Crystals of space group Pm-3m, with calculated minimum optical phonon frequency, elastic constant C44 and Young's modulus

For 9 crystals of space group Pm-3m we calculated the minimum optical phonon frequency, elastic constant C44 and Young's modulus with PBEsol, using GPAW 26.7.0, and collected the results in the table below.

\begin{tabular}{lrrr}
\hline
crystal & min. optical phonon at Γ (cm⁻¹) & C44 (GPa) & Young's modulus (GPa) \\
\hline
LaB6 & 186 & 91.86 & 323.6 \\
AlCo3C & 186 & 96.97 & 326.0 \\
Hf3AlC & 132 & 64.76 & 210.4 \\
HfIn3N4 & 108 & 58.21 & 188.4 \\
YB6 & 106 & 34.03 & 208.8 \\
Fe3GeC & 99 & 114.62 & 384.9 \\
LaRh3B & 94 & 54.67 & 186.5 \\
Y3TlC & 79 & 64.23 & 162.3 \\
Sr3ZnO4 & -260 & 53.44 & 149.9 \\
\hline
\end{tabular}

The highest Young's modulus here is that of Fe3GeC, 384.9 GPa, and the lowest is that of Sr3ZnO4, 149.9 GPa. As a rule, the elastic constant C44 is higher where the Young's modulus is higher. This is a tendency, not a strict law. Compare YB6 with Y3TlC. Although YB6 has the higher Young's modulus (208.8 GPa, against 162.3 GPa), its elastic constant C44 of 34.03 GPa is lower than the 64.23 GPa of Y3TlC. Negative entries in the phonon frequency table are how we record imaginary frequencies. An imaginary frequency means the structure is not stable in this form.